Below are 7 point defects in crystals that contain antimony with their outward shift of the neighbours, density of states near the Fermi level and maximum shift of a host atom. The values come from PBE calculations in VASP.

```
crystal     crystal structure                                      defect  mean outward shift of neighbours (Å)  DOS within 0.4 eV of the Fermi level (states/eV per atom)  max. shift of a host atom (Å)
In2Ag4SnSb               Pmm2         Ag-on-Sn antisite, cell of 32 atoms                                 −0.19                                                       0.37                            0.9
AlInSbN                  P3m1         Sb-on-Al antisite, cell of 36 atoms                                 −0.05                                                       0.26                            0.3
Ga2SbP                   P3m1          Sb-on-P antisite, cell of 36 atoms                                  0.20                                                       0.07                            0.2
Ag3Sb                    Pmm2  Ag vacancy (site 3 of 3), cell of 31 atoms                                 −0.02                                                       0.32                            0.2
InAu2SnSb2                R3m         Au-on-Sn antisite, cell of 24 atoms                                 −0.05                                                       0.41                            0.1
InPt6Sb                P4/mmm                In vacancy, cell of 31 atoms                                 −0.08                                                       0.53                            0.1
ScSb                rock salt                Sc vacancy, cell of 31 atoms                                 −0.04                                                       0.30                            0.0
```

On the whole, the density of states near the Fermi level is lower where the outward shift of the neighbours is larger. The tendency does not hold for the Ag vacancy in Ag3Sb and the Sb-on-Al antisite in AlInSbN. Although the Ag vacancy in Ag3Sb has the larger outward shift of the neighbours of the two (−0.02 Å, −0.05 Å), its density of states near the Fermi level of 0.32 states/eV per atom is higher than the 0.26 states/eV per atom of the Sb-on-Al antisite in AlInSbN.